Using MACE and MACE-MPA-0, we calculated the volume per atom and density for 9 crystals that contain lead, and the table shows the results. The average atomic mass comes from the chemical formula rather than from the calculations.

```
crystal              volume per atom (Å³)  mean atomic mass (u)  density (g/cm³)
Si2Ge3SnPbC (Pm)                    22.55                    76             5.63
PbSb2As2O9 (I4/mmm)                 15.08                    53             5.85
GeSn3Pb4 (P-43m)                    37.36                   157             6.99
Pb4Te3Se (Pm-3m)                    34.26                   161             7.82
BaSnPb2O6 (P4/mmm)                  15.99                    77             7.96
HfPbO4 (Cmmm)                       13.72                    75             9.07
FePb2BiO6 (Fm-3m)                   14.11                    78             9.12
RuGePb2O6 (I4/m)                    12.39                    68             9.17
PtPbTeS (R3m)                       24.32                   140             9.59
```

There is a clear tendency here for a larger volume per atom to come with a higher mean atomic mass. Not every crystal fits. Si2Ge3SnPbC has a volume per atom of 22.55 Å³ and FePb2BiO6 one of 14.11 Å³, so the volume per atom of Si2Ge3SnPbC is larger. Yet the mean atomic mass of Si2Ge3SnPbC is lower: 76 u against 78 u. No crystal in the table exceeds the volume per atom of GeSn3Pb4, at 37.36 Å³, and none falls below that of RuGePb2O6, at 12.39 Å³. On average, the volume per atom is 14.26 Å³ for the 5 crystals that contain oxygen and 29.62 Å³ for the others.